## Maximum atomic spin moment and formation energy of crystals that contain palladium

The values in the table were obtained from PBE calculations in VASP and cover the maximum atomic spin moment and formation energy of 11 crystals that contain palladium. The mean atomic mass was derived from the formula of each crystal rather than calculated.

\begin{tabular}{lrrr}
\hline
crystal & mean atomic mass (u) & max. spin moment of an atom (μB) & formation energy (eV/atom) \\
\hline
MnNi5Pd6 (P4/mmm) & 82 & 3.8 & 0.00 \\
MnFe2Co2NiPdPt (R3m) & 81 & 3.4 & 0.06 \\
FeCoNi2Pd2Pt2 (Pmmm) & 104 & 3.2 & -0.08 \\
Co2Ni2CuPd3 (Pmm2) & 77 & 1.9 & 0.01 \\
Co10AgPd3 (Pm) & 73 & 1.8 & 0.13 \\
Ga2CoPd4 (Pnma) & 89 & 1.5 & -0.39 \\
Li2Ni3Pd3 (Pbam) & 64 & 0.6 & -0.17 \\
Ni2Cu19Pd6Rh (P4mm) & 74 & 0.6 & -0.06 \\
ZrNb2Co2Pd7 (Pmmn) & 95 & 0.3 & -0.40 \\
NaCoPd2Si2 (Imm2) & 58 & 0.0 & -0.49 \\
Zn3CoPd (P4/mmm) & 72 & 0.0 & -0.21 \\
\hline
\end{tabular}

Across the table, the maximum atomic spin moment was generally larger for crystals whose formation energy was higher. The tendency did not hold for Co10AgPd3 and MnNi5Pd6. Although the formation energy of Co10AgPd3 was higher (0.13 eV/atom, compared with 0.00 eV/atom), its maximum atomic spin moment came out smaller (1.8 μB, compared with 3.8 μB). A mean formation energy of -0.04 eV/atom was found for the 6 crystals that contain nickel, and one of -0.27 eV/atom for all others. Of the crystals in the table, Co10AgPd3 had the highest formation energy, at 0.13 eV/atom, and NaCoPd2Si2 the lowest formation energy, at -0.49 eV/atom.

Whether all of these crystals can be made was not settled by these calculations. Some of them exist only on paper.